The formation energy, band gap and effective electron mass of 9 crystals that contain oxygen were computed with PBE in SIESTA. The table collects the results.

| crystal | formation energy (eV/atom) | band gap (eV) | electron mass (mₑ) |
|---|---|---|---|
| NaCu3O2 (R-3m) | -0.60 | 1.15 | 2.28 |
| MgZn3CdO5 (Cm) | -1.63 | 0.84 | 0.17 |
| ScZnGaO4 (R3m) | -2.35 | 2.37 | 0.33 |
| SrZrSnPbO6 (P4/mmm) | -2.41 | 1.31 | 0.37 |
| Sc2BiBrO4 (P4/mmm) | -2.47 | 2.37 | 0.87 |
| Hf2SiSnO8 (I-4m2) | -2.65 | 3.11 | 0.55 |
| SrLi2TaNbO7 (Cmcm) | -2.80 | 1.74 | 0.43 |
| LuSc2AlO6 (R3) | -3.36 | 4.32 | 1.92 |
| Zr3Hf2O10 (I4/mmm) | -3.54 | 3.31 | 0.86 |

At -0.60 eV/atom, the formation energy of NaCu3O2 is the highest in the set. The formation energy of Zr3Hf2O10 is the lowest, at -3.54 eV/atom. Where the formation energy is higher, the band gap is usually smaller. ScZnGaO4 and SrLi2TaNbO7 go against this tendency. The formation energy of ScZnGaO4 is higher (-2.35 eV/atom against -2.80 eV/atom), yet its band gap is larger (2.37 eV against 1.74 eV).

PBE usually gives band gaps smaller than those measured.